Data set of crystals of space group Pc that contain nitrogen with mean nearest-neighbour distance and lattice parameter b

With PBE in Quantum ESPRESSO 7.5, the mean nearest-neighbour distance and lattice parameter b were calculated for 8 crystals of space group Pc that contain nitrogen. The table collects the results.

```
crystal    mean nearest-neighbour distance (Å)  b (Å)
AlGaSbN                                 2.1199   7.90
AlGaPN                                  2.0591   7.05
MgZnSi2N4                               1.8327   5.29
AlGaAsN                                 2.0454   7.60
Mg2SiGeN4                               1.8710   6.59
Zn2SiGeN4                               1.8596   6.40
Ti3MoN2                                 2.0570   5.86
Mg2GeSnN4                               1.9842   6.82
```

At the top end of the lattice parameter b range stands AlGaSbN with 7.90 Å. The bottom end is MgZnSi2N4 with 5.29 Å. Across the table, a larger lattice parameter b is mostly found in crystals whose mean nearest-neighbour distance is larger. Against this tendency, Ti3MoN2 has a larger mean nearest-neighbour distance than Mg2SiGeN4 (2.0570 Å against 1.8710 Å) but a smaller lattice parameter b (5.86 Å against 6.59 Å). A single element is replaced by the next heavier one from the same group in this series, and the lattice parameter b grows each time: AlGaPN 7.05 Å, AlGaAsN 7.60 Å, AlGaSbN 7.90 Å. For the crystals that contain gallium, 3 in number, the mean lattice parameter b is 7.52 Å. The rest come to 6.19 Å.

These results say nothing about whether each crystal can be made. A number of them exist only on paper.